### The density and Grüneisen parameter of crystals of the Cu3Au type from calculation

Every value in the table below is a calculated one: VASP was used with PBEsol to obtain the density and Grüneisen parameter of 8 crystals of the Cu3Au type.

```
crystal  density (g/cm³)  Grüneisen parameter at 300 K
ZrIr3             18.198                          2.24
InPd3             11.516                          2.40
LaTl3             11.342                          2.04
ZrHg3             13.785                          2.47
CaTl3             10.017                          2.13
Cu3Pt             12.972                          2.08
LaSn3              7.761                          2.07
CdAu3             16.651                          3.31
```

The density is highest for ZrIr3 (18.198 g/cm³) and lowest for LaSn3 (7.761 g/cm³). A larger Grüneisen parameter and a higher density tend to go together in these crystals, even if not every crystal fits the pattern. Not every pair follows this pattern. Compare ZrHg3 and ZrIr3: ZrHg3 has the larger Grüneisen parameter, 2.47 to 2.24, and still its density, 13.785 g/cm³, is lower than the 18.198 g/cm³ of ZrIr3. Cu3Pt and LaSn3 have nearly the same Grüneisen parameter, 2.08 and 2.07, but clearly different values of density: 12.972 g/cm³ and 7.761 g/cm³.